The outward shift of the neighbours and defect formation energy given here for 8 point defects in crystals that contain tungsten are calculated values (PBEsol, the unnamed code).

| crystal | crystal structure | defect | mean outward shift of neighbours (Å) | defect formation energy (eV) |
|---|---|---|---|---|
| W4S3O5 | – | O vacancy (site 3 of 4), sheet, cell of 35 atoms | 0.00 | 4.474 |
| W3MoSi8 | P2/m | W vacancy (site 1 of 2), cell of 23 atoms | −0.06 | 3.345 |
| TaW2Si6 | C2/m | Si vacancy (next to 5 Si, 3 Ta and 2 W), cell of 26 atoms | 0.00 | 3.190 |
| Zr2WSi2 | P4/mbm | W vacancy, cell of 29 atoms | 0.04 | 2.220 |
| RuWSi | P-62m | W vacancy, cell of 26 atoms | −0.01 | 1.646 |
| TiWSi3C5 | P3m1 | C vacancy (next to 3 Si and 1 W), cell of 39 atoms | −0.12 | 1.330 |
| Nb4WMo5 | P4/mmm | Nb-on-W antisite, cell of 40 atoms | 0.01 | −0.209 |
| WSiGe | Amm2 | Si-on-Ge antisite (next to 2 Ge, 3 Si and 5 W), cell of 24 atoms | −0.02 | −0.589 |

The W vacancy in Zr2WSi2 has the largest outward shift of the neighbours of all entries, 0.04 Å, while the C vacancy in TiWSi3C5 has the smallest outward shift of the neighbours, −0.12 Å. Sorting the crystals by outward shift of the neighbours does not produce any clear ordering in defect formation energy.

Energies are reported for neutral defects, with atoms added or removed relative to the pure elements.